### Calculated lattice parameter c, maximum zone-centre phonon frequency without LO shift and minimum optical phonon frequency of crystals with the hcp structure

The table covers 7 crystals with the hcp structure. Their lattice parameter c, maximum zone-centre phonon frequency without LO shift and minimum optical phonon frequency were obtained from calculations with vdW-DF-cx in SIESTA.

```
crystal   c (Å)  max. phonon at Γ, no LO shift (cm⁻¹)  min. optical phonon at Γ (cm⁻¹)
Tl       5.5284                                    86                            30.02
Cd       5.5688                                    97                            36.25
Ag       4.7239                                   185                            75.11
Cu       4.1391                                   281                           115.30
Ti       4.6065                                   193                           128.21
Mg       5.1838                                   264                           153.14
Os       4.3251                                   220                           168.52
```

- The lattice parameter c ranges from 4.1391 Å for Cu to 5.5688 Å for Cd.
- Where the lattice parameter c is larger, the maximum zone-centre phonon frequency without LO shift is usually lower.
- Mg has a larger lattice parameter c than Ti, 5.1838 Å against 4.6065 Å, but a higher maximum zone-centre phonon frequency without LO shift, 264 cm⁻¹ against 193 cm⁻¹. This runs against the trend.